Here are the formation energy, volume per atom and density I calculated for 10 crystals of three elements, using r2SCAN as implemented in VASP 6.6.1. The mean atomic mass in the table is not a result of the calculations but follows directly from the formula.

```
crystal   structure  formation energy (eV/atom)  volume per atom (Å³)  mean atomic mass (u)  density (g/cm³)
BPS4            I-4                      −0.371                  19.1                    28             2.47
Si14GeSn      P-4m2                       0.045                  21.0                    37             2.88
InMoO4         Cmmm                      −2.000                  12.1                    46             6.29
Zr3HfS8        Cmmm                      −1.496                  20.2                    59             4.85
MgCdSe2         R3m                      −1.108                  27.5                    74             4.45
Cd4SeS3        C2/m                      −0.692                  21.1                    78             6.16
ZnHgS2       P6_3mc                      −0.550                  22.7                    83             6.05
ZnPbP2        P-4m2                      −0.078                  23.9                    84             5.82
MgZnTe2          Cm                      −0.797                  31.1                    86             4.60
In2Bi3Sb      P-6m2                       0.114                  30.5                   163             8.87
```

The volume per atom and the mean atomic mass broadly go together here, so that a larger volume per atom usually comes with a higher mean atomic mass. Not every pair fits, though. MgCdSe2 has a volume per atom of 27.5 Å³ and ZnHgS2 one of 22.7 Å³, so MgCdSe2 is the one with the larger volume per atom, and still its mean atomic mass of 74 u is lower than the 83 u of ZnHgS2.